Calculated with SevenNet-0 in SevenNet, the mean nearest-neighbour distance and density of 12 crystals that contain zirconium are summarized in the following table. The column of mean atomic masses follows from the composition alone and required no calculation.

```
crystal             mean nearest-neighbour distance (Å)  density (g/cm³)  mean atomic mass (u)
CaZrAl2O6 (R32)                                   1.952             4.62                 28.13
Sr4Zr3HfO12 (P4/m)                                2.207             5.79                 49.73
ZrPtSi (P4/nmm)                                   2.635             9.01                104.80
K2ZrZnSe4 (F-43m)                                 2.951             2.62                 68.84
Zr2ZnCu3 (P-3m1)                                  2.663             7.60                 73.08
CaZr2PbO6 (R3m)                                   2.121             5.81                 52.57
ZrTi2N3 (P-3m1)                                   2.170             6.04                 38.16
ZrSn3C4 (P-43m)                                   2.203             6.24                 61.92
ZrGeSb (P4/nmm)                                   2.860             7.39                 95.20
ZrCdCu2 (Heusler)                                 2.775             8.35                 82.68
ZrMnO3 (R-3)                                      2.086             5.04                 38.83
Zr3HfMn8 (P3m1)                                   2.578             8.58                 74.31
```

Of all entries, ZrPtSi has the highest density (9.01 g/cm³) and K2ZrZnSe4 the lowest (2.62 g/cm³). There is a clear tendency for the mean atomic mass to be higher in crystals whose density is higher. Exceptions do occur. ZrTi2N3 has a higher density than K2ZrZnSe4 (6.04 g/cm³ against 2.62 g/cm³), yet its mean atomic mass is lower (38.16 u against 68.84 u). K2ZrZnSe4 is less dense than ZrTi2N3 even though its atoms are heavier on average. The reason is the volume per atom, 43.70 Å³ for K2ZrZnSe4 against 10.49 Å³ for ZrTi2N3, which enters the density as the divisor of the mean atomic mass.